## Longitudinal speed of sound, shear modulus and effective electron mass for a set of crystals of 5 elements

For 6 crystals of 5 elements, the longitudinal speed of sound, shear modulus and effective electron mass were calculated with VASP at the PBEsol level and are given in the table.

```
crystal,longitudinal speed of sound (km/s),shear modulus (GPa),electron mass (mₑ)
KNaAlGaTe4 (I222),2.95,13.31,0.26
Ba2BiSbCl2O4 (Amm2),3.57,22.41,0.74
BaSrC4S4N4 (C2),3.64,10.84,1.85
Mg2ZnAl3Sb3Te3 (Cm),4.15,20.74,0.10
Sr2Cu2SeSF2 (P4mm),4.63,35.07,0.28
HfSiGeSnO8 (Pm),7.46,118.08,0.32
```

BaSrC4S4N4 has the largest effective electron mass (1.85 mₑ) and Mg2ZnAl3Sb3Te3 the smallest (0.10 mₑ). A clear trend of the effective electron mass with the shear modulus is not found for these crystals.